# Computed minimum direct gaps of crystals that contain selenium

The table lists the minimum direct gaps of 8 crystals that contain selenium, calculated with SCAN in GPAW. The geometries used here come from a relaxation with r2SCAN+D3(BJ). Unlike the other columns, the mean atomic mass is not a result of the calculations but of the formula.

\begin{tabular}{lrr}
\hline
crystal & minimum direct gap (eV) & mean atomic mass (u) \\
\hline
InSe (P6\_3mc) & 0.708 & 96.9 \\
ZrSe2 (P4\_2/nmc) & 0.898 & 83.1 \\
Zr3Se4S2 (P-3m1) & 1.007 & 72.6 \\
Sn3Se4S2 (P-3m1) & 1.204 & 81.8 \\
W3MoSeS7 (P3m1) & 1.432 & 79.2 \\
ScInSe3 (P3m1) & 1.513 & 79.3 \\
Hf3Se5S (R3) & 1.540 & 106.9 \\
In2SeS (Cm) & 1.698 & 85.2 \\
\hline
\end{tabular}

Minimum direct gap: maximum 1.698 eV (In2SeS), minimum 0.708 eV (InSe). No clear link between mean atomic mass and minimum direct gap is visible here. The 5 crystals that contain sulfur have a mean minimum direct gap of 1.376 eV, the others one of 1.040 eV.